**Work function, mean nearest-neighbour distance and surface energy for a set of films that contain germanium**

Consider 9 films that contain germanium. For each of them, work function, mean nearest-neighbour distance and surface energy were calculated with LDA, using Quantum ESPRESSO, and the results are collected in the table.

```
crystal         crystal structure    film  work function (eV)  mean nearest-neighbour distance (Å)  surface energy (J/m²)
PtIrGe2(100)               Pmn2_1   9.1 Å               5.080                               2.4287                    1.9
Pt2SiGe(100)               Pmn2_1   5.4 Å               5.054                               2.3892                    1.7
Pd2Ge(10-10)                P-62m   5.8 Å               4.993                               2.4648                    1.7
MnCrGe2(110)              Heusler   8.2 Å               4.807                               2.4891                    1.2
GePb(11-20)                  R-3m   5.1 Å               4.286                               2.8091                    0.5
CaZnBeGe2(100)             P4/nmm   8.1 Å               4.206                               2.4676                    1.1
LaAlGe(110)                I4_1md   6.0 Å               3.688                               2.6403                    1.2
TiNiGe(100)                  Pnma  12.2 Å               3.223                               2.3479                    2.7
BaZrGe2(100)               Pmn2_1   5.8 Å               3.193                               2.7511                    0.8
```

At the top of the range stands GePb(11-20), with a mean nearest-neighbour distance of 2.8091 Å. At the bottom stands TiNiGe(100), with 2.3479 Å. Surface energy and mean nearest-neighbour distance tend to move in opposite directions here, a higher surface energy mostly coming with a smaller mean nearest-neighbour distance. LaAlGe(110) runs against this trend. Its surface energy is higher than that of CaZnBeGe2(100) (1.2 J/m² against 1.1 J/m²), yet its mean nearest-neighbour distance is larger (2.6403 Å against 2.4676 Å).